## Exercise: comparing mean nearest-neighbour distance, density and band gap across crystals of space group Pnma that contain gallium

We start from a table of 13 crystals of space group Pnma that contain gallium. The columns give the mean nearest-neighbour distance, density and band gap, which were obtained from PBEsol calculations run in VASP. The mean atomic mass is not a result of the calculations. It follows directly from the chemical formula.

```
crystal  mean nearest-neighbour distance (Å)  mean atomic mass (u)  density (g/cm³)  band gap (eV)
GaAu                                    2.60                133.35            12.75           0.00
GaPbBO4                                 1.67                 50.25             6.83           3.12
GaCd                                    2.81                 91.07             7.42           0.00
SrGaBO4                                 1.67                 33.16             4.76           3.67
GaPO4                                   1.60                 27.45             4.30           3.75
GaInO3                                  2.02                 46.51             7.29           1.77
ZrGa                                    2.65                 80.47             7.11           0.00
AlGa                                    2.64                 48.35             4.54           0.00
LaGaO3                                  2.06                 51.33             7.25           3.66
GaRu                                    2.50                 85.40             9.80           0.00
NdGaO3                                  2.05                 52.39             7.62           0.36
YGaO3                                   2.03                 41.33             6.27           3.98
LuGaO3                                  2.02                 58.54             9.10           3.85
```

A useful pair to look at is LaGaO3 and NdGaO3. With a mean nearest-neighbour distance of 2.06 Å and 2.05 Å they are close, yet the band gap is 3.66 eV for LaGaO3 and 0.36 eV for NdGaO3. As a rule, a larger mean nearest-neighbour distance tends to come with a smaller band gap in this table, though not in every case. Compare YGaO3 and GaPbBO4. YGaO3 has the larger mean nearest-neighbour distance, 2.03 Å against 1.67 Å. But its band gap, 3.98 eV, is larger than the 3.12 eV of GaPbBO4. LaGaO3 and GaInO3 also go against the tendency. The mean nearest-neighbour distance of LaGaO3 is larger (2.06 Å versus 2.02 Å), and still the band gap of LaGaO3, at 3.66 eV, is larger than that of GaInO3, at 1.77 eV. The 8 crystals that contain oxygen have a mean band gap of 3.02 eV. For the others, the mean is 0.00 eV.